### Point defects in crystals that contain silver: maximum gap near the Fermi level and defect formation energy

For 13 point defects in crystals that contain silver, this entry gives maximum gap near the Fermi level and defect formation energy as obtained from PBEsol calculations in Quantum ESPRESSO.

\begin{tabular}{lrrrr}
\hline
crystal & crystal structure & defect & max. gap near the Fermi level (eV) & defect formation energy (eV) \\
\hline
ScV2AgO7 & C2 & O vacancy (site 3 of 4), cell of 32 atoms & 1.482 & 4.389 \\
NaAgO & I4/mmm & Ag-on-Na antisite, cell of 36 atoms & 1.199 & 2.313 \\
In5AgSe8 & P-42m & Ag-on-In antisite (site 1 of 2), cell of 28 atoms & 0.232 & 2.102 \\
YAgO2 & P6\_3/mmc & Ag vacancy, cell of 31 atoms & 2.800 & 1.771 \\
Cs2InAgCl6 & Fm-3m & In interstitial, cell of 31 atoms & 0.801 & 1.642 \\
K2Ag2TeSe & P4mm & K interstitial, cell of 25 atoms & 0.564 & 1.623 \\
AlAgSe2 & I-42d & Ag vacancy, cell of 31 atoms & 1.278 & 0.833 \\
Cu7AgO4 & C2/m & Cu vacancy (site 4 of 4), cell of 35 atoms & 0.546 & 0.718 \\
Ag2O & Pn-3m & Ag vacancy, cell of 23 atoms & 0.203 & 0.508 \\
Li4AgF5 & C2/m & Li interstitial, cell of 31 atoms & 2.352 & 0.139 \\
CuAgI2 & P3m1 & Cu-on-Ag antisite, cell of 36 atoms & 0.991 & 0.133 \\
GaAgO2 & R-3m & Ga-on-Ag antisite, cell of 28 atoms & 0.787 & -0.494 \\
AlAgO2 & P6\_3/mmc & Al-on-Ag antisite, cell of 32 atoms & 0.872 & -1.049 \\
\hline
\end{tabular}

In this set, the maximum gap near the Fermi level does not follow the defect formation energy in any recognizable way. In this set the maximum gap near the Fermi level is largest for the Ag vacancy in YAgO2 (2.800 eV) and smallest for the Ag vacancy in Ag2O (0.203 eV).

The defects are neutral, and their energies are for atoms exchanged with the pure elements.